## Comparing work function and density of states near the Fermi level across films with (110) faces that contain ruthenium

We use GPAW with PBE to calculate the work function and density of states near the Fermi level of 10 films with (110) faces that contain ruthenium. The table shows the results.

| crystal | crystal structure | film | work function (eV) | DOS within 0.2 eV of the Fermi level (states/eV per atom) |
|---|---|---|---|---|
| TiTaNiRu(110) | – | 9 Å, Ni at the surface | 4.046 | 1.1 |
| ScHfRu2(110) | P4/mmm | 6.8 Å | 4.348 | 1.0 |
| ScTiRu2(110) | – | 9 Å, Ti at the surface | 4.367 | 0.9 |
| HfTiRu2(110) | – | 9 Å, Ti at the surface | 4.426 | 0.8 |
| ScAlRu2(110) | – | 9 Å, Al at the surface | 4.572 | 1.0 |
| AlRu(110) | – | 8 Å, Al at the surface | 4.671 | 0.9 |
| Ni5Ru3W2(110) | – | 9 Å, W at the surface | 4.682 | 1.3 |
| Ti2Al3Ru5(110) | – | 11 Å, Ti at the surface | 4.699 | 0.7 |
| Al2CoRu(110) | Heusler | 4.1 Å | 4.752 | 1.6 |
| Al3Ru5Si2(110) | – | 11 Å, Si at the surface | 4.753 | 0.8 |

For this set of crystals, knowing the work function tells us little about the density of states near the Fermi level.